A computational survey of band gap, formation energy, mean nearest-neighbour distance and density in crystals that contain oxygen

The following table summarizes calculated band gap, formation energy, mean nearest-neighbour distance and density for 11 crystals that contain oxygen. The calculations employed SOGGA as implemented in VASP 6.6.1.

| crystal | structure | band gap (eV) | formation energy (eV/atom) | mean nearest-neighbour distance (Å) | density (g/cm³) |
|---|---|---|---|---|---|
| BeO | P4_2/mnm | 6.964 | -2.73 | 1.62 | 2.907 |
| LaScO3 | P-6m2 | 1.443 | -3.22 | 2.21 | 4.233 |
| Zr2SiGeO8 | I-4m2 | 4.704 | -2.91 | 1.76 | 5.041 |
| SeO3 | R-3c | 0.797 | -0.33 | 1.82 | 5.461 |
| MgCdO2 | P4/nmm | 0.667 | -1.80 | 2.12 | 6.153 |
| BaSrScBiO6 | R3 | 2.061 | -2.50 | 2.19 | 6.768 |
| Ba2ScBiO6 | R-3 | 1.963 | -2.51 | 2.23 | 7.172 |
| Cu2HgSiO4 | Pmn2_1 | 0.000 | -1.20 | 1.80 | 7.439 |
| Ba2LuRuO6 | Fm-3m | 0.000 | -2.53 | 2.16 | 7.753 |
| WSiO4 | I4_1md | 0.262 | -2.16 | 1.79 | 8.140 |
| Pt3O4 | Pm-3n | 0.000 | -0.49 | 1.97 | 12.515 |

For the crystals listed, the mean nearest-neighbour distance shows no evident dependence on the density. The largest mean nearest-neighbour distance in the table, 2.23 Å, belongs to Ba2ScBiO6, and the smallest, 1.62 Å, to BeO.